The values in this table are minimum direct gap and effective electron mass for 11 crystals that contain copper, calculated in VASP at the mBJ level. For the structures themselves, a relaxation with PBEsol was done first, and these calculations start from it.

| crystal | minimum direct gap (eV) | electron mass (mₑ) |
|---|---|---|
| InCuW2O8 (P2) | 0.651 | 2.632 |
| Na2CuAuO4 (Amm2) | 2.054 | 1.745 |
| LiCu7O4 (C2/m) | 1.148 | 1.432 |
| CuSbS2 (R3m) | 1.139 | 0.830 |
| AlGaCu2O4 (P2/m) | 1.795 | 0.650 |
| AlInCu2O4 (P2/m) | 1.442 | 0.647 |
| ScGaCu2O4 (C2/m) | 1.815 | 0.618 |
| ScInCu2O4 (P-3m1) | 1.980 | 0.610 |
| ScGaCu2O4 (P-3m1) | 2.497 | 0.582 |
| GaInCu2O4 (P-3m1) | 1.912 | 0.575 |
| GaCuO2 (P6_3/mmc) | 2.558 | 0.564 |

In most cases, a crystal whose effective electron mass is larger has a minimum direct gap that is smaller. Na2CuAuO4 goes against this. Its effective electron mass is larger than that of AlInCu2O4 (1.745 mₑ against 0.647 mₑ), yet its minimum direct gap is larger (2.054 eV against 1.442 eV).

InCuW2O8 has the largest effective electron mass, at 2.632 mₑ, while GaCuO2 has the smallest, at 0.564 mₑ. Splitting the table helps here: the 5 crystals that contain gallium average 0.598 mₑ in effective electron mass, the others 1.316 mₑ.